Results for crystals that contain strontium: Poisson's ratio and volume per atom

The table below lists the Poisson's ratio and volume per atom of 11 crystals that contain strontium, calculated with PET-MAD-S 1.6 in UPET.

| crystal | Poisson's ratio | volume per atom (Å³) |
|---|---|---|
| NaSr2SiI (P4mm) | 0.26 | 42.100 |
| BaSrBi (I4/mmm) | 0.19 | 41.379 |
| Sr2HgPt (R3m) | 0.35 | 36.440 |
| SrCaMg4 (P6_3mc) | 0.22 | 30.354 |
| BaSr3S4 (Pm-3m) | 0.23 | 29.138 |
| BaSrCd4P4 (C2/m) | 0.25 | 24.903 |
| Sr2CdSe2F2 (P-4m2) | 0.27 | 22.389 |
| BaSrHf2O6 (P4/mmm) | 0.24 | 14.246 |
| SrTaNO2 (Pmc2_1) | 0.26 | 13.271 |
| Sr2VAlO6 (P4/mmm) | 0.22 | 11.006 |
| Sr2VAlO6 (Fm-3m) | 0.22 | 10.928 |

Here the volume per atom varies without clear regard to the Poisson's ratio.